We calculated the electron affinity and minimum direct gap for 7 films that contain phosphorus, using HSE06 in Quantum ESPRESSO, and collected the results in the table that follows. Before any of this, the structures had been relaxed with a different method, r2SCAN.

```
crystal         crystal structure    film  electron affinity (eV)  minimum direct gap (eV)
Sr3P4(010)                   Fdd2   4.3 Å                   1.560                     2.00
B2PN(11-20)                   R3m   5.8 Å                   3.873                     2.08
B6P(0001)                    R-3m   7.9 Å                   3.927                     2.16
BP(110)               zinc blende  20.8 Å                   4.843                     2.28
CaZn2P2(11-20)              P-3m1   4.0 Å                   2.562                     2.38
Al2PN(11-20)                 P3m1   5.2 Å                   3.560                     2.47
AlP(10-10)               wurtzite  13.4 Å                   3.668                     2.73
```

Knowing the minimum direct gap of a crystal here doesn't tell you much about its electron affinity, since the two aren't related in any obvious way.